### Computed density and density of states near the Fermi level for a set of crystals of space group R3m that contain lead

We calculated the density and density of states near the Fermi level of 18 crystals of space group R3m that contain lead with PBE in VASP. The results are collected in the table below.

| crystal | density (g/cm³) | DOS within 0.2 eV of the Fermi level (states/eV per atom) |
|---|---|---|
| Si4Ge4PbC | 4.8 | 0.24 |
| Si5Pb3 | 5.7 | 0.10 |
| SiGe2Pb | 5.8 | 0.16 |
| SnPbSbP | 5.9 | 0.43 |
| GeSn2Pb | 6.1 | 0.17 |
| BePbAs2 | 6.3 | 0.13 |
| SiSn5Pb4 | 6.4 | 0.23 |
| GeSn2Pb2 | 6.5 | 0.21 |
| Ge2SnPb2 | 6.6 | 0.24 |
| Ge3SnPb4 | 6.9 | 0.20 |
| SiPb3 | 7.3 | 0.30 |
| SnPb3 | 7.3 | 0.25 |
| GeSnPb8 | 7.5 | 0.30 |
| HgPbBiAs | 7.8 | 0.49 |
| Li4AlAu2Pb | 8.0 | 0.29 |
| Li4Au2GePb | 8.5 | 0.26 |
| Mn2NiAuPb2 | 10.4 | 0.49 |
| GaPd5Pb | 11.4 | 0.50 |

- Crystals with a higher density mostly have a higher density of states near the Fermi level as well. This is a tendency, not a strict rule.
- The tendency does not hold for Ge3SnPb4 and SnPbSbP. For Ge3SnPb4, the density is 6.9 g/cm³ and the density of states near the Fermi level is 0.20 states/eV per atom. For SnPbSbP, they are 5.9 g/cm³ and 0.43 states/eV per atom. So Ge3SnPb4 has the higher density but the lower density of states near the Fermi level.
- A further exception is BePbAs2 compared with Si4Ge4PbC. The density of BePbAs2 is higher (6.3 g/cm³ versus 4.8 g/cm³), while its density of states near the Fermi level is lower (0.13 states/eV per atom versus 0.24 states/eV per atom).

A slightly too large volume is usual for PBE, and it leads to a slightly too low density.